### Crystals of space group P6/mmm: density and volume per atom

We look at 8 crystals of space group P6/mmm. The table gives their density and volume per atom. The values were calculated in UPET with PET-OMat-S. The mean atomic mass was worked out from the formula. It is not a result of the calculations.

| crystal | density (g/cm³) | volume per atom (Å³) | mean atomic mass (u) |
|---|---|---|---|
| Al | 2.6 | 17.070 | 27 |
| BaLi2 | 2.2 | 37.559 | 50 |
| CsW3O9 | 7.2 | 14.737 | 64 |
| Nb | 8.2 | 18.709 | 93 |
| LaLuIr6B4 | 15.2 | 13.739 | 126 |
| LuIr3B2 | 16.0 | 13.360 | 129 |
| BaTaIr6Si4 | 13.2 | 16.601 | 132 |
| LaPb2 | 9.5 | 32.388 | 184 |

Sort the crystals by volume per atom. The density then mostly falls. So a larger volume per atom tends to mean a lower density. Not every pair follows the trend. Take LaPb2 and Al, with a volume per atom of 32.388 Å³ and 17.070 Å³. The density values are 9.5 g/cm³ and 2.6 g/cm³. So the density of LaPb2 is higher, against the trend. LaPb2 takes up more volume per atom than Al, yet it is denser. The reason is the mean atomic mass, which is 184 u for LaPb2 and 27 u for Al. Since density is this mass divided by the volume per atom, the heavier atoms decide the result. BaLi2 has the largest volume per atom in the table, 37.559 Å³. The smallest volume per atom belongs to LuIr3B2, with 13.360 Å³.